# On the effective electron mass, density, formation energy and mean nearest-neighbour distance of crystals that contain silicon

For 10 crystals that contain silicon, the effective electron mass, density, formation energy and mean nearest-neighbour distance were calculated with r2SCAN, using VASP 6.6.1. The results are collected in the following table.

```
crystal    structure  electron mass (mₑ)  density (g/cm³)  formation energy (eV/atom)  mean nearest-neighbour distance (Å)
Si3As3N       P6_3/m                 0.3             3.78                      -0.082                                 2.01
Hf2SiSnO8       Pmmm                 0.5             7.76                      -2.975                                 1.95
Si2GeSnO8       Pmmm                 0.3             5.56                      -2.222                                 1.84
SiSn3O8           P3                 0.5             3.28                      -1.804                                 1.80
Mg2SiH2O5       Imm2                 0.5             2.29                      -2.464                                 1.46
SiGeP2O         P2_1                 0.4             3.10                      -0.648                                 1.92
SiGeO4         P-6m2                 0.5             2.43                      -2.341                                 1.63
HfSiO4          Imm2                 0.7             3.20                      -3.299                                 1.69
HfSi2GeO8       C222                 0.6             5.82                      -2.705                                 1.81
MgZnSi2O6       C2/c                 0.5             3.70                      -2.812                                 1.70
```

Where the mean nearest-neighbour distance was larger, the density was mostly higher too. An exception was found in SiGeP2O and MgZnSi2O6. Although the mean nearest-neighbour distance was larger for SiGeP2O (1.92 Å) than for MgZnSi2O6 (1.70 Å), the density of SiGeP2O was lower: 3.10 g/cm³ against 3.70 g/cm³. A further exception was Si3As3N. Its mean nearest-neighbour distance (2.01 Å) was larger than that of HfSi2GeO8 (1.81 Å), yet its density (3.78 g/cm³) was lower than the 5.82 g/cm³ found for HfSi2GeO8.